The substitution energy and maximum atomic spin moment shown here were obtained from PBEsol calculations in VASP 6.6.1 for 11 point defects in crystals that contain carbon.

```
crystal	crystal structure	defect	substitution energy (eV)	max. spin moment of an atom (μB)
Zr2W2C3	R3m	Fe-doped, cell of 28 atoms	1.089	1.9
CaH2CClO3	C2/m	Sc-doped, cell of 32 atoms	0.856	0.1
NiCN2	Cmcm	As-doped, cell of 32 atoms	2.696	1.1
TaNbC2	P4/mmm	Cr-doped, cell of 32 atoms	1.944	1.8
TiNbCN	R3m	Mn-doped, cell of 28 atoms	3.346	0.9
Fe3C	Pnma	Mn-doped, cell of 32 atoms	-0.067	1.8
SiC	wurtzite	V-doped, cell of 36 atoms	2.425	0.9
LiC	Immm	P-doped, cell of 32 atoms	1.343	0.2
TiTaC2	R-3m	Mn-doped, cell of 28 atoms	3.162	2.0
Ti2AlC	P6_3/mmc	Mn-doped, cell of 32 atoms	1.370	1.0
Y2C3N6	C2/m	Al-doped, cell of 33 atoms	1.851	0.3
```

- I looked for a link between maximum atomic spin moment and substitution energy but found none that was clear in these data.
- The highest substitution energy in the table was found for Mn-doped TiNbCN, at 3.346 eV, while the lowest substitution energy was that of Mn-doped Fe3C, at -0.067 eV.
- The mean substitution energy was 2.631 eV for the 3 crystals that contain nitrogen and 1.515 eV for the remaining ones.

All defects were treated as neutral. Their energies referred to atoms exchanged with the pure elements.